### Effective electron mass and shear modulus in crystals that contain oxygen

Below are 14 crystals that contain oxygen. For each, the effective electron mass and shear modulus are given. The values come from PBEsol calculations in Quantum ESPRESSO 7.5.

```
crystal,structure,electron mass (mₑ),shear modulus (GPa)
GeO2,P3_121,0.404,24.26
Sr4Sb2O,I4/mmm,0.200,30.15
ZnWPb2O6,Fm-3m,1.385,48.15
CaTa2O6,P-31m,1.327,52.99
MgBeO2,P3m1,0.422,53.32
ZnSiO3,C2/m,0.331,63.65
ScInO3,R-3,0.434,72.46
ScGaO3,R32,0.441,84.00
YAl2InO6,P-3m1,0.401,87.87
ZrGeO4,I4_1/a,0.864,91.56
ScSbO4,Cmmm,0.333,91.99
Al2GaInO6,P-3m1,0.282,94.59
Mg2SiGeO6,R3,0.400,109.91
Sr2VAlO6,Fm-3m,1.185,119.58
```

No consistent relation between the shear modulus and the effective electron mass appears in this set. Of all entries, Sr2VAlO6 has the highest shear modulus: 119.58 GPa. At the other end is GeO2, with 24.26 GPa.